The distance to the site's neighbours and change in volume per atom of 12 gallium-doped crystals that contain germanium were calculated with PET-OMAD-S in UPET, and the results are collected in the following table.

| crystal | crystal structure | defect | mean distance to neighbours (Å) | change in volume (%) |
|---|---|---|---|---|
| Cd3GeS4 | R3m | Ga-doped, cell of 32 atoms | 2.4919 | -0.7 |
| Si3Ge | C2/m | Ga-doped, cell of 32 atoms | 2.3878 | 0.1 |
| Si4Ge5Sn | R3m | Ga-doped, cell of 40 atoms | 2.4215 | 0.2 |
| Si5Ge2SnC4 | P3m1 | Ga-doped, cell of 36 atoms | 2.1319 | 0.5 |
| Ge4SnC | P3m1 | Ga-doped, cell of 24 atoms | 2.3991 | -2.9 |
| Si4Ge | R-3m | Ga-doped, cell of 30 atoms | 2.3694 | 0.2 |
| Si4Ge3C | P-43m | Ga-doped, cell of 32 atoms | 2.1066 | 0.5 |
| SiGe9 | R3m | Ga-doped, cell of 30 atoms | 2.4221 | -0.1 |
| Ge7Sn | R3m | Ga-doped, cell of 32 atoms | 2.4392 | -0.3 |
| SiGeO4 | P2_1/c | Ga-doped, cell of 36 atoms | 1.9361 | 2.3 |
| Si5Ge | P3m1 | Ga-doped, cell of 36 atoms | 2.3710 | 0.2 |
| Si3Ge3C2 | P3m1 | Ga-doped, cell of 32 atoms | 2.1257 | 0.6 |

The largest distance to the site's neighbours in the table belongs to Ga-doped Cd3GeS4 (2.4919 Å), the smallest distance to the site's neighbours to Ga-doped SiGeO4 (1.9361 Å). A larger distance to the site's neighbours is, for most entries, accompanied by a smaller change in volume per atom. One exception concerns Ga-doped Si4Ge5Sn and Ga-doped Si3Ge. The distance to the site's neighbours is larger for Ga-doped Si4Ge5Sn (2.4215 Å) than for Ga-doped Si3Ge (2.3878 Å), whereas the change in volume per atom is larger for Ga-doped Si4Ge5Sn (0.2 %) than for Ga-doped Si3Ge (0.1 %).